Listed below are 9 germanium-doped crystals with their change in volume per atom, maximum atomic spin moment and maximum gap near the Fermi level. All values were calculated with PBEsol, using VASP.

\begin{tabular}{lrrrrr}
\hline
crystal & crystal structure & defect & change in volume (\%) & max. spin moment of an atom (μB) & max. gap near the Fermi level (eV) \\
\hline
K3Ag3As2 & R-3m & Ge-doped, cell of 32 atoms & 0.07 & 0.19 & 0.71 \\
CsRbLiInCl6 & F-43m & Ge-doped, cell of 40 atoms & -0.79 & 0.27 & 1.53 \\
Na3BiO4 & P2/c & Ge-doped, cell of 32 atoms & -2.60 & 0.38 & 1.86 \\
TaVO5 & P4/nmm & Ge-doped, cell of 28 atoms & -0.11 & 0.07 & 2.07 \\
ScBO3 & R-3c & Ge-doped, cell of 40 atoms & 2.00 & 0.33 & 2.54 \\
KPTeH2O3 & Cm & Ge-doped, cell of 32 atoms & 2.20 & 0.14 & 2.64 \\
Al2O3 & R-3c & Ge-doped, cell of 40 atoms & 2.05 & 0.34 & 3.56 \\
NaPN2 & I-42d & Ge-doped, cell of 32 atoms & 3.07 & 0.06 & 4.57 \\
BaLi2MgP2O8 & P-3 & Ge-doped, cell of 42 atoms & 1.90 & 0.36 & 5.27 \\
\hline
\end{tabular}

The smallest change in volume per atom is that of Ge-doped Na3BiO4, -2.60 %. The largest is that of Ge-doped NaPN2, 3.07 %. The change in volume per atom and the maximum gap near the Fermi level broadly rise together in this table. Ge-doped KPTeH2O3 and Ge-doped BaLi2MgP2O8 are an exception. The change in volume per atom of Ge-doped KPTeH2O3, 2.20 %, exceeds that of Ge-doped BaLi2MgP2O8, 1.90 %, yet the maximum gap near the Fermi level of Ge-doped KPTeH2O3 is smaller: 2.64 eV against 5.27 eV. Mean change in volume per atom: 2.39 % for the 3 crystals that contain phosphorus, 0.10 % for the rest.